### A survey of band gaps in crystals that contain indium

Listed below are 12 crystals that contain indium together with their band gaps, as calculated with PBEsol+D3(BJ) in SIESTA 5.4.2. These calculations start from structures previously relaxed with r2SCAN+D3(BJ). The mean atomic mass column needs no calculation, since it is fixed by the formula of each crystal.

```
crystal     structure  band gap (eV)  mean atomic mass (u)
In2SeS             Cm          1.145                    85
In4Se3S            Pm          0.440                    91
GaIn3Se2S2        R3m          0.501                    80
InSe         P6_3/mmc          0.369                    97
InBi3S6           R3m          0.861                    93
Ga7InSe7S        P3m1          0.872                    74
In2TeSe           R3m          0.207                   109
In4TeSe2S        P3m1          0.269                    97
AlIn7Se8           Cm          0.531                    91
Al3InSe4           Cm          1.073                    64
Al5In3Se8          Cm          1.108                    69
GaInS3         Cmc2_1          1.739                    56
```

Of the crystals in the table, GaInS3 has the largest band gap, at 1.739 eV, and In2TeSe the smallest, at 0.207 eV. As a rule, crystals with a larger band gap tend to have a lower mean atomic mass, though the tendency is not strict. The tendency breaks down for In2SeS and Ga7InSe7S: In2SeS has the larger band gap of the two (1.145 eV against 0.872 eV), yet its mean atomic mass (85 u) is higher than that of Ga7InSe7S (74 u). For InBi3S6 and GaIn3Se2S2, the band gap values are 0.861 eV and 0.501 eV, respectively, so InBi3S6 has the larger band gap. Its mean atomic mass of 93 u is nevertheless higher than the 80 u of GaIn3Se2S2, which again goes against the tendency.